Each row holds one of 14 crystals that contain gallium. The columns give elastic constant C13 and longitudinal speed of sound. The values come from calculations with PBEsol in the unnamed plane-wave code.

\begin{tabular}{lrrr}
\hline
crystal & structure & C13 (GPa) & longitudinal speed of sound (km/s) \\
\hline
RbGaTe2 & P6\_3/mmc & 18 & 2.926 \\
GaAgSe2 & I-42d & 52 & 3.854 \\
AlGa2Sb3 & I-4m2 & 38 & 4.268 \\
GaIn3As2N2 & P-4m2 & 73 & 4.414 \\
Al4GaSb5 & R3m & 28 & 4.541 \\
GaNiCu & P3m1 & 110 & 4.916 \\
Ga3CuP2Se2 & P-4m2 & 60 & 5.154 \\
AlGaIn2S6 & R3 & 55 & 5.476 \\
TaGaO4 & I4\_1/amd & 157 & 6.749 \\
AlGaCO & P3m1 & 96 & 6.808 \\
YGaN2 & P4/mmm & 105 & 7.052 \\
AlGa5N6 & R3 & 95 & 7.698 \\
ScAlGa2O6 & R3 & 122 & 8.022 \\
Al4GaB7N12 & P3m1 & 100 & 11.488 \\
\hline
\end{tabular}

In most pairs of crystals, the one with the higher longitudinal speed of sound also has the higher elastic constant C13. One exception is AlGa5N6. Its longitudinal speed of sound of 7.698 km/s exceeds the 4.916 km/s of GaNiCu. Its elastic constant C13, 95 GPa, is nevertheless lower than the 110 GPa of GaNiCu. The crystals TaGaO4 and AlGaCO have nearly the same longitudinal speed of sound, 6.749 km/s and 6.808 km/s. Their elastic constant C13 differs clearly, with 157 GPa for TaGaO4 and 96 GPa for AlGaCO.